Calculated values of density and mean nearest-neighbour distance follow for 9 crystals of three elements. Method: PET-OMAD-S+D3(BJ). Program: UPET. The column of mean atomic mass needs no calculation, only the formula.

| crystal | structure | density (g/cm³) | mean nearest-neighbour distance (Å) | mean atomic mass (u) |
|---|---|---|---|---|
| ScHO2 | Pnma | 3.435 | 1.42 | 19.5 |
| Si5SnC6 | P3m1 | 4.158 | 1.89 | 27.6 |
| LiZnP | half-Heusler | 3.938 | 2.42 | 34.4 |
| NaAgO | I4/mmm | 5.012 | 2.12 | 49.0 |
| Hf2Si3C5 | P3m1 | 6.809 | 1.94 | 50.1 |
| MgZnSe2 | P6_3mc | 4.389 | 2.45 | 61.9 |
| ZnCd3Se4 | Pc | 5.795 | 2.51 | 89.8 |
| Cd5Te3Se2 | I-4m2 | 5.985 | 2.68 | 110.3 |
| W2TeSe3 | P-3m1 | 10.227 | 2.55 | 122.0 |

Crystals with a larger mean nearest-neighbour distance mostly have a higher mean atomic mass as well. Not every pair follows the tendency. LiZnP has a larger mean nearest-neighbour distance than Hf2Si3C5 (2.42 Å and 1.94 Å), but its mean atomic mass is lower (34.4 u and 50.1 u). The mean nearest-neighbour distance ranges from 1.42 Å for ScHO2 to 2.68 Å for Cd5Te3Se2.